Computed minimum optical phonon frequency and longitudinal speed of sound for crystals that contain germanium

For 8 crystals that contain germanium, the table gives the minimum optical phonon frequency and longitudinal speed of sound as obtained from PET-OMAD-S calculations carried out with UPET.

\begin{tabular}{lrrr}
\hline
crystal & structure & min. optical phonon at Γ (cm⁻¹) & longitudinal speed of sound (km/s) \\
\hline
Si13Ge & R3 & 124.70 & 7.709 \\
Si4GeC & P3m1 & 84.32 & 7.426 \\
Si7Ge & R3m & 70.24 & 7.401 \\
Si8GeSn & R3m & 43.91 & 6.433 \\
Ti3VSi3Ge & Pm & 67.95 & 6.220 \\
Li2CdGe2Sn & R3m & 34.31 & 3.746 \\
GeSnSbCl & Amm2 & 42.39 & 3.680 \\
ZnPtGe2 & P-3m1 & 53.55 & 3.279 \\
\hline
\end{tabular}

The highest longitudinal speed of sound in the table belongs to Si13Ge (7.709 km/s), the lowest to ZnPtGe2 (3.279 km/s). The longitudinal speed of sound and the minimum optical phonon frequency go roughly hand in hand: a higher longitudinal speed of sound usually comes with a higher minimum optical phonon frequency. Li2CdGe2Sn and ZnPtGe2 go against this trend. Li2CdGe2Sn has the higher longitudinal speed of sound of the two (3.746 km/s against 3.279 km/s), yet its minimum optical phonon frequency, 34.31 cm⁻¹, is lower than that of ZnPtGe2, 53.55 cm⁻¹. Averaged over the 5 crystals that contain silicon, the longitudinal speed of sound is 7.038 km/s. For the remaining crystals the mean is 3.568 km/s. A calculation of this kind does not establish that a crystal can be made, and some of the crystals considered here exist only on paper.